Below are 10 crystals of space group Cmcm. The columns give their density and mean nearest-neighbour distance. These values come from CHGNet 0.3.0 calculations in the chgnet package. The mean atomic mass is a property of the formula. The calculations do not produce it.

| crystal | mean atomic mass (u) | density (g/cm³) | mean nearest-neighbour distance (Å) |
|---|---|---|---|
| VGa | 60.33 | 7.0 | 2.5380 |
| Y3ReB7 | 48.05 | 6.7 | 2.0815 |
| V3GeN | 47.89 | 6.6 | 2.1172 |
| TaAsO4 | 53.31 | 6.3 | 1.8955 |
| CrB | 31.40 | 6.3 | 1.9778 |
| SrZrO3 | 45.37 | 5.2 | 2.2180 |
| Y3MnB7 | 36.12 | 5.2 | 2.0495 |
| NbAsO4 | 38.64 | 4.7 | 1.9112 |
| VAsO4 | 31.64 | 4.3 | 1.7627 |
| MgSeO4 | 27.88 | 3.6 | 1.7314 |

Of all crystals here, VGa has the largest mean nearest-neighbour distance. Its value is 2.5380 Å. The smallest mean nearest-neighbour distance is that of MgSeO4, at 1.7314 Å. The density mostly grows with the mean nearest-neighbour distance. A few crystals may break this pattern. Compare SrZrO3 with Y3ReB7. The mean nearest-neighbour distance is larger for SrZrO3, at 2.2180 Å against 2.0815 Å. The density of SrZrO3, 5.2 g/cm³, is nevertheless lower than that of Y3ReB7, 6.7 g/cm³. Only one element differs along VAsO4 1.7627 Å, NbAsO4 1.9112 Å, TaAsO4 1.8955 Å. It moves down its group. The mean nearest-neighbour distance does not follow a single direction. Compare Y3ReB7 with Y3MnB7. Their mean nearest-neighbour distances are close, 2.0815 Å and 2.0495 Å. Their densities are not, 6.7 g/cm³ and 5.2 g/cm³.